Please find below the net spin moment per atom and density of states near the Fermi level of 8 crystals of four elements, which I calculated with r2SCAN in the unnamed code. All structures had first been relaxed with LDA, and the calculations were made on those. The mean atomic mass follows from the formula alone and was not calculated.

| crystal | structure | mean atomic mass (u) | net moment per atom (μB) | DOS within 0.2 eV of the Fermi level (states/eV per atom) |
|---|---|---|---|---|
| Ti2Sn2Pb3C3 | R3m | 99.08 | 0.248 | 0.443 |
| CsTiSeS | Pmm2 | 72.95 | 0.250 | 0.267 |
| CoNiPt2Si2 | R-3m | 93.99 | 0.350 | 0.317 |
| BaRu2PbO6 | Imm2 | 64.27 | 0.400 | 0.224 |
| BaSrRu2O6 | Imm2 | 52.31 | 0.400 | 0.215 |
| BaCaRu2O6 | Imm2 | 47.55 | 0.400 | 0.251 |
| Mn2FeCoB4 | Pm | 33.49 | 0.684 | 0.405 |
| Mn6ZnGeC2 | P4/mmm | 49.17 | 1.266 | 0.566 |

Of the crystals in the table, Mn6ZnGeC2 has the largest net spin moment per atom, at 1.266 μB, and Ti2Sn2Pb3C3 has the smallest net spin moment per atom, at 0.248 μB. There is a general tendency for the net spin moment per atom to be smaller where the mean atomic mass is higher. This does not hold for CoNiPt2Si2 and CsTiSeS. The mean atomic mass of CoNiPt2Si2 is higher, at 93.99 u against 72.95 u, but its net spin moment per atom is larger, at 0.350 μB against 0.250 μB.